The table below lists the mean nearest-neighbour distance and surface energy I have calculated so far for 9 films that contain yttrium, using MACE-MPA-0 in MACE 0.3.16.

| crystal | crystal structure | film | mean nearest-neighbour distance (Å) | surface energy (J/m²) |
|---|---|---|---|---|
| Y2ScNbO7(010) | Cm | 4.8 Å | 1.9716 | 1.34 |
| Y2HfGeO7(010) | Cm | 13.9 Å | 1.9249 | 1.20 |
| YNbO4(110) | C2/c | 9.6 Å | 1.9597 | 1.09 |
| Y3Ag2(100) | P4/mbm | 4.2 Å | 3.0534 | 0.95 |
| Y2In(11-20) | P6_3/mmc | 8.0 Å | 3.2097 | 0.95 |
| YAg(110) | CsCl type | 12.7 Å | 3.0997 | 0.95 |
| Th3Y(111) | Cu3Au type | 11.5 Å | 3.5072 | 0.92 |
| Ba2YCu3O6(101) | P4/mmm | 11.1 Å | 2.0407 | 0.82 |
| YBi(001) | rock salt | 12.7 Å | 3.1189 | 0.46 |

Broadly, a crystal with a larger mean nearest-neighbour distance has a lower surface energy in these results. The trend does not hold for Y2In(11-20) and Ba2YCu3O6(101). Although the mean nearest-neighbour distance of Y2In(11-20) is larger (3.2097 Å compared with 2.0407 Å), its surface energy of 0.95 J/m² is higher than the 0.82 J/m² of Ba2YCu3O6(101). YAg(110) and YBi(001) have nearly the same mean nearest-neighbour distance (3.0997 Å and 3.1189 Å), yet their surface energy differs clearly, at 0.95 J/m² against 0.46 J/m². I find the highest surface energy for Y2ScNbO7(010), at 1.34 J/m², and the lowest surface energy for YBi(001), at 0.46 J/m². Among the crystals that contain oxygen, 4 in all, the surface energy averages 1.11 J/m², against 0.85 J/m² for the others.